# Calculated surface energy, ionisation energy, minimum direct gap and electron affinity of films that contain arsenic

For each of 13 films that contain arsenic, surface energy, ionisation energy, minimum direct gap and electron affinity are given. These were obtained with PBE, run in VASP.

```
crystal,crystal structure,film,surface energy (J/m²),ionisation energy (eV),minimum direct gap (eV),electron affinity (eV)
Ga3SbAs2(010),Imm2,12.5 Å,0.563,4.56,0.543,4.0
Ga3Sb2As(11-20),P3m1,8.6 Å,0.430,4.65,0.819,4.0
Al3As2N(100),I-4m2,7.5 Å,0.580,4.68,0.466,4.2
AlGa3SbAs3(11-20),P3m1,8.3 Å,0.438,5.05,1.339,3.9
Ga3As2N(100),Imm2,5.7 Å,0.587,5.13,1.000,4.4
Al3GaInAs5(11-20),R3m,8.2 Å,0.575,5.18,1.386,4.0
Al6Sb2AsP3(100),C2,12.3 Å,0.604,5.22,0.915,4.3
In5As3P2(11-20),R3m,4.3 Å,0.387,5.22,1.650,3.6
Ga4InAs2P3(11-20),R3m,6.0 Å,0.603,5.22,0.679,4.7
In5As2P3(100),Imm2,4.3 Å,0.418,5.27,1.712,3.6
AlGa2As3(100),I-4m2,4.1 Å,0.486,5.36,1.583,3.8
Al2AsP(11-20),R3m,17.9 Å,0.781,5.44,1.472,4.4
Al3AsP2(100),I-4m2,3.9 Å,0.653,5.78,2.183,3.7
```

- A larger electron affinity mostly goes with a higher surface energy here.
- Compare Ga3SbAs2(010) (electron affinity 4.0 eV, surface energy 0.563 J/m²) with Al3AsP2(100) (electron affinity 3.7 eV, surface energy 0.653 J/m²). Ga3SbAs2(010) has the larger electron affinity, yet the lower surface energy.
- At 0.781 J/m², the surface energy of Al2AsP(11-20) is the highest in the table. The lowest is that of In5As3P2(11-20), at 0.387 J/m².